### Table of densities of states near the Fermi level for crystals of space group Cmmm

We calculated the densities of states near the Fermi level of 11 crystals of space group Cmmm with PBEsol in FLEUR MaX-R8.1, and the table summarizes the results. The crystal structures had been relaxed with r2SCAN before these calculations. Unlike the other columns, the mean atomic mass follows from the chemical formula and needs no calculation.

\begin{tabular}{lrr}
\hline
crystal & mean atomic mass (u) & DOS within 0.2 eV of the Fermi level (states/eV per atom) \\
\hline
In3Ni2Au & 109.8 & 0.52 \\
VW3 & 150.6 & 0.49 \\
Al7Cu & 31.6 & 0.34 \\
Pd2PbO3 & 78.0 & 0.66 \\
Y3ZrN4 & 51.7 & 0.15 \\
NbWSi4 & 64.8 & 0.26 \\
Hf4C3O & 95.7 & 0.22 \\
AuPt3 & 195.6 & 1.21 \\
TaMo & 138.4 & 0.69 \\
Al4CoCu2Pt & 61.1 & 0.37 \\
HfTiN & 80.1 & 0.46 \\
\hline
\end{tabular}

- Crystals with a higher density of states near the Fermi level mostly have a higher mean atomic mass as well, though this is a tendency and not a strict rule.
- The trend does not hold for Al4CoCu2Pt and Hf4C3O. The density of states near the Fermi level is 0.37 states/eV per atom for Al4CoCu2Pt and 0.22 states/eV per atom for Hf4C3O, while the mean atomic mass is 61.1 u and 95.7 u respectively, so the mean atomic mass of Al4CoCu2Pt is lower.
- The same kind of deviation appears when Pd2PbO3 is compared with VW3. The density of states near the Fermi level is higher for Pd2PbO3 than for VW3, at 0.66 states/eV per atom and 0.49 states/eV per atom respectively, whereas the mean atomic mass is lower for Pd2PbO3 than for VW3, at 78.0 u against 150.6 u.
- The density of states near the Fermi level ranges from 0.15 states/eV per atom for Y3ZrN4 to 1.21 states/eV per atom for AuPt3.